# Elastic constant C33, shear modulus, elastic constant C12 and density of crystals of space group P4/mmm: calculated values

For each of 14 crystals of space group P4/mmm, the elastic constant C33, shear modulus, elastic constant C12 and density were calculated with PBEsol using the unnamed code and are given in the table below. The calculations do not address whether these crystals can all be made. Some have not been made.

| crystal | C33 (GPa) | shear modulus (GPa) | C12 (GPa) | density (g/cm³) |
|---|---|---|---|---|
| WMo3 | 512.5 | 134.92 | 228 | 12.70 |
| FeSi2 | 484.8 | 132.44 | 83 | 5.09 |
| HfTiAsC | 461.4 | 104.78 | 135 | 8.68 |
| MgTiCo6C2 | 427.4 | 113.47 | 131 | 7.28 |
| Sc3AlN4 | 417.3 | 167.27 | 78 | 4.29 |
| AlRu3Mo2 | 332.3 | 115.20 | 134 | 10.34 |
| Ti2TaNbRu4 | 325.9 | 76.11 | 177 | 10.83 |
| AlMo3 | 308.3 | 77.44 | 176 | 8.63 |
| Al2CuRu3 | 306.6 | 107.27 | 181 | 8.99 |
| TiAlCo2 | 271.6 | 95.14 | 102 | 6.69 |
| Ba2NbBiO6 | 236.2 | 61.59 | 71 | 7.17 |
| Zn2SeS | 142.7 | 43.57 | 65 | 5.88 |
| SrAgO2 | 138.2 | 52.80 | 116 | 6.51 |
| LaSc2S4Cl | 77.2 | 16.07 | 63 | 2.93 |

The shear modulus and the elastic constant C33 tend to rise together. Where the shear modulus is higher, the elastic constant C33 is mostly higher. The tendency does not hold for AlRu3Mo2 and HfTiAsC. Although AlRu3Mo2 has the higher shear modulus, 115.20 GPa against 104.78 GPa, its elastic constant C33 of 332.3 GPa is lower than the 461.4 GPa of HfTiAsC. Sc3AlN4 has the highest shear modulus in the table, 167.27 GPa, and LaSc2S4Cl the lowest, 16.07 GPa.